This table covers 7 crystals that contain gallium. For each, it gives the Debye temperature, estimated Vickers hardness and bulk modulus, calculated with AM05 in VASP.

| crystal | structure | elastic Debye temperature (K) | estimated Vickers hardness (GPa) | bulk modulus (GPa) |
|---|---|---|---|---|
| GaSb | zinc blende | 254.30 | 4.7 | 49 |
| AlGa2Sb3 | I-4m2 | 265.15 | 4.7 | 50 |
| AlGa2As3 | I-4m2 | 348.01 | 6.4 | 68 |
| GaAs | zinc blende | 334.24 | 6.6 | 67 |
| GaP | wurtzite | 433.96 | 8.0 | 83 |
| GaN | zinc blende | 618.16 | 16.3 | 186 |
| GaN | wurtzite | 621.64 | 16.5 | 186 |

In most cases, a higher Debye temperature goes with a higher bulk modulus.